Crystals of space group C222 that contain lead: density, band gap and lattice parameter c

For 6 crystals of space group C222 that contain lead, I calculated the density, band gap and lattice parameter c with PBE in VASP 6.6.1. The results are in the table below.

```
crystal       density (g/cm³)  band gap (eV)   c (Å)
AuPdPb8                 11.05            0.0  6.9189
ZrPb2O6                  4.18            1.5  6.8762
GePb2O6                  4.73            0.7  6.7355
ZnCd3PbTe4Se             5.57            0.3  6.6653
Si2Ge3Pb                 5.30            0.0  5.8902
Si4Ge6SnPb               4.88            0.0  5.8037
```

Crystals with a larger band gap tend, on the whole, to have a lower density. For ZnCd3PbTe4Se and Si4Ge6SnPb the tendency is reversed. The band gap is 0.3 eV for ZnCd3PbTe4Se and 0.0 eV for Si4Ge6SnPb, while the density is 5.57 g/cm³ and 4.88 g/cm³, so that the density of ZnCd3PbTe4Se is higher despite its larger band gap. The band gaps given here come from PBE, which usually yields values smaller than measured ones.